This section reports distance to the site's neighbours, density of states near the Fermi level and substitution energy of 12 point defects in crystals that contain copper, computed with HSE06 in the unnamed plane-wave code.

```
crystal     crystal structure                      defect  mean distance to neighbours (Å)  DOS within 0.4 eV of the Fermi level (states/eV per atom)  substitution energy (eV)
Ca2CuO3                  Immm  Li-doped, cell of 30 atoms                            1.969                                                       0.10                     −1.88
MgCu2O3                  Pmmn   N-doped, cell of 48 atoms                            1.982                                                       0.19                      3.66
CuPSe                    Pnma  Ni-doped, cell of 24 atoms                            2.268                                                       0.13                      0.41
Cu3Ge                P6_3/mmc  Ni-doped, cell of 24 atoms                            2.596                                                       0.24                     −0.24
Cu2GeS3                  Imm2  Bi-doped, cell of 30 atoms                            2.650                                                       0.24                      1.13
Cu3Sn                P6_3/mmc  Ge-doped, cell of 24 atoms                            2.676                                                       0.23                      0.22
CoCuSn4                P4/mmm  Ni-doped, cell of 24 atoms                            2.686                                                       0.33                     −0.88
TiAlCu2               Heusler  Zr-doped, cell of 32 atoms                            2.695                                                       0.33                     −0.25
CuPt7                   Fm-3m  Pd-doped, cell of 32 atoms                            2.749                                                       0.85                      0.04
NiCuPd4Sn2               Pmmm  Zn-doped, cell of 32 atoms                            2.767                                                       0.34                      0.11
Ti2Cu                  I4/mmm  Nb-doped, cell of 27 atoms                            2.825                                                       0.46                      0.47
ScInCu               P6_3/mmc  Hf-doped, cell of 36 atoms                            3.055                                                       0.54                      0.78
```

In these data the distance to the site's neighbours is not a useful indicator of the substitution energy. Li-doped Ca2CuO3 and N-doped MgCu2O3 have nearly the same distance to the site's neighbours (1.969 Å and 1.982 Å) but clearly different substitution energies (−1.88 eV and 3.66 eV). N-doped MgCu2O3 has the highest substitution energy in this set (3.66 eV). The lowest value is that of Li-doped Ca2CuO3 (−1.88 eV). Only neutral defects are considered. Atoms are exchanged with the pure elements.